# Degree of spin polarisation near the Fermi level, density of states near the Fermi level and net spin moment per atom of crystals of space group P3m1

Using VASP 6.6.1 and r2SCAN, we calculated the degree of spin polarisation near the Fermi level, density of states near the Fermi level and net spin moment per atom of 12 crystals of space group P3m1, and the table that follows lists them for each crystal. All calculations start from structures that were relaxed with PBE in a previous step.

```
crystal    degree of spin polarisation (%)  DOS within 0.2 eV of the Fermi level (states/eV per atom)  net moment per atom (μB)
CoCu5Ag2                              27.4                                                      0.390                      0.24
MgCuO2                                84.7                                                      0.432                      0.25
Ta2Cr3CN4                             67.1                                                      0.472                      0.17
NbCrW3N5                              17.0                                                      0.481                      0.17
ZrTiNbO6                             100.0                                                      0.487                      0.11
Co3Cu2                                56.3                                                      0.625                      1.09
MnFe2Co7                              61.6                                                      0.772                      2.10
Co7Ir3                                44.2                                                      0.808                      1.46
FeCoPt                                59.6                                                      0.828                      1.74
CoNiPd                                72.3                                                      1.066                      1.01
FeNi2Rh                               68.2                                                      1.068                      1.29
Fe2NiIr                               50.6                                                      1.176                      1.75
```

The density of states near the Fermi level is highest for Fe2NiIr, at 1.176 states/eV per atom, and lowest for CoCu5Ag2, at 0.390 states/eV per atom. Crystals with a larger net spin moment per atom tend to have a higher density of states near the Fermi level as well. Contrary to this tendency, MnFe2Co7 has a larger net spin moment per atom than FeNi2Rh (2.10 μB against 1.29 μB), while its density of states near the Fermi level is lower (0.772 states/eV per atom against 1.068 states/eV per atom).